# The Fermi velocity and mean nearest-neighbour distance of crystals that contain copper

For 8 crystals that contain copper, the table gives the Fermi velocity and mean nearest-neighbour distance as PBE+D3(BJ) calculations in GPAW yield them.

```
crystal   structure  mean Fermi velocity (×10⁵ m/s)  mean nearest-neighbour distance (Å)
Cu2NF         P-4m2                             3.5                                1.950
Cu2PI          P3m1                             4.4                                2.308
Cu2TeS         P4mm                             4.6                                2.382
CuSe           Pmmn                             5.3                                2.411
CuCl2          R-3m                             1.4                                2.425
AlCu           Pmmn                             8.4                                2.505
CuSe      rock salt                             8.4                                2.536
Cu3Au    Cu3Au type                             8.6                                2.641
```

At the top of the range in mean nearest-neighbour distance stands Cu3Au with 2.641 Å. At the bottom stands Cu2NF with 1.950 Å. A larger mean nearest-neighbour distance usually goes with a higher Fermi velocity, although the trend is not strict. One exception involves CuCl2 and Cu2PI. Although CuCl2 has the larger mean nearest-neighbour distance, with 2.425 Å against 2.308 Å, its Fermi velocity of 1.4 ×10⁵ m/s is lower than that of Cu2PI, 4.4 ×10⁵ m/s. With almost equal mean nearest-neighbour distance (2.411 Å for CuSe (Pmmn), 2.425 Å for CuCl2), the two crystals still reach quite different values of Fermi velocity, 5.3 ×10⁵ m/s and 1.4 ×10⁵ m/s.